# Results for crystals of three elements: Fermi velocity and formation energy

The following table presents the Fermi velocity and formation energy of 8 crystals of three elements, as calculated with PBEsol using Quantum ESPRESSO.

\begin{tabular}{lrrr}
\hline
crystal & structure & mean Fermi velocity (×10⁵ m/s) & formation energy (eV/atom) \\
\hline
SiPbBi2 & P3m1 & 6.6 & 0.35 \\
SiPbSb2 & P3m1 & 6.9 & 0.32 \\
NiPtRu2 & P-6m2 & 3.1 & 0.16 \\
Co2RhRu & R-3m & 3.5 & 0.15 \\
Nb2CuRu & P4/mmm & 3.3 & -0.02 \\
HfInCu2 & Heusler & 7.5 & -0.22 \\
CdPbSe2 & P4/mmm & 6.6 & -0.45 \\
TiCdPd2 & P4/mmm & 3.2 & -0.52 \\
\hline
\end{tabular}

Among the crystals in the table, SiPbBi2 has the highest formation energy, at 0.35 eV/atom, and TiCdPd2 has the lowest formation energy, at −0.52 eV/atom. In the present set, the formation energy offers no clear indication of the Fermi velocity.